## Calculated maximum zone-centre phonon frequency without LO shift, longitudinal speed of sound, Young's modulus and elastic constant C44 of crystals that contain mercury

For 6 crystals that contain mercury, the table gives the maximum zone-centre phonon frequency without LO shift, longitudinal speed of sound, Young's modulus and elastic constant C44 as calculated with PBEsol in Quantum ESPRESSO.

| crystal | max. phonon at Γ, no LO shift (cm⁻¹) | longitudinal speed of sound (km/s) | Young's modulus (GPa) | C44 (GPa) |
|---|---|---|---|---|
| HgZnTe2 (R3m) | 174.67 | 3.152 | 46 | 15.88 |
| ZnCd2HgSe4 (P-4m2) | 202.80 | 3.522 | 46 | 24.30 |
| Mg2HgS3 (P3m1) | 363.35 | 4.449 | 46 | 14.71 |
| MgCdHgSe3 (P3m1) | 279.24 | 3.483 | 40 | 12.58 |
| HgCdTe2 (P-4m2) | 148.34 | 2.966 | 37 | 19.51 |
| LiHgAs3O6 (R3) | 826.89 | 2.957 | 28 | 7.87 |

Most crystals that have a higher Young's modulus also show a higher longitudinal speed of sound. One departure is seen for HgZnTe2, whose Young's modulus of 46 GPa is higher than the 40 GPa of MgCdHgSe3, while its longitudinal speed of sound of 3.152 km/s is lower than the 3.483 km/s of MgCdHgSe3. Of all crystals in the table, Mg2HgS3 has the highest longitudinal speed of sound (4.449 km/s) and LiHgAs3O6 the lowest (2.957 km/s).